### Elastic constant C13, lattice parameter a, Poisson's ratio and elastic constant C12 of crystals of space group R-3 that contain selenium

I calculated the elastic constant C13, lattice parameter a, Poisson's ratio and elastic constant C12 of 6 crystals of space group R-3 that contain selenium with PET-OMAD-S, using UPET, and collected the results in the table below.

```
crystal,C13 (GPa),a (Å),Poisson's ratio,C12 (GPa)
Sb3Se8,28.37,9.80,0.340,42.49
Mo6SbSe8,47.53,9.43,0.284,36.57
LiBi6Se8,27.88,8.88,0.342,22.18
AlInSe3,45.06,6.62,0.339,56.05
Li2NbSbSe6,37.24,6.49,0.306,18.71
MgTiSe3,45.64,6.47,0.318,44.85
```

The Poisson's ratio and the elastic constant C13 tend to run against each other: where the Poisson's ratio is higher, the elastic constant C13 is mostly lower. AlInSe3 has a higher Poisson's ratio than Li2NbSbSe6 (0.339 against 0.306), yet its elastic constant C13 is higher (45.06 GPa against 37.24 GPa). Sb3Se8 and AlInSe3 show how far apart the elastic constant C13 can be at nearly equal Poisson's ratio: 0.340 and 0.339 for the Poisson's ratio, 28.37 GPa and 45.06 GPa for the elastic constant C13. Of all the crystals here, LiBi6Se8 has the highest Poisson's ratio (0.342) and Mo6SbSe8 the lowest Poisson's ratio (0.284).